**Table of distance to the site's neighbours and change in volume per atom for point defects in crystals that contain boron**

For 13 point defects in crystals that contain boron, the table gives distance to the site's neighbours and change in volume per atom as calculated with PET-OMat-S in UPET.

| crystal | crystal structure | defect | mean distance to neighbours (Å) | change in volume (%) |
|---|---|---|---|---|
| In3BAs4 | Pm | 16.7% Fe | 2.4804 | −5.11 |
| Zr2CrB2 | P4/mbm | V-doped, cell of 30 atoms | 2.5277 | −2.37 |
| FeB | Pnma | 12.5% Co | 2.1303 | −0.38 |
| LuRuB4 | Pbam | 3.12% C | 1.7352 | −0.36 |
| Al3B4N7 | R3m | 4.76% C | 1.7684 | 0.78 |
| BN | wurtzite | 6.25% C | 1.5790 | 1.10 |
| Mg3BN3 | P6_3/mmc | Si-doped, cell of 56 atoms | 1.6517 | 1.19 |
| TiB | Pnma | Sc-doped, cell of 32 atoms | 2.4511 | 1.42 |
| V5SiB2 | I4/mcm | 12.5% Cl | 2.3205 | 1.45 |
| MgTiB2O6 | R-3 | In-doped, cell of 40 atoms | 2.1868 | 1.75 |
| CoNiB | Ima2 | 25% Mn | 2.4904 | 1.82 |
| GaBAs2 | P3m1 | 6.25% Te | 2.4007 | 2.29 |
| GeB12C2 | Cm | Hg-doped, cell of 30 atoms | 2.3376 | 6.00 |

Sorting by change in volume per atom leaves the distance to the site's neighbours without any clear pattern. Averaged over the 3 crystals that contain nitrogen, the distance to the site's neighbours is 1.6664 Å, against 2.3061 Å for the others. The distance to the site's neighbours ranges from 1.5790 Å for BN with 6.25% C to 2.5277 Å for V-doped Zr2CrB2.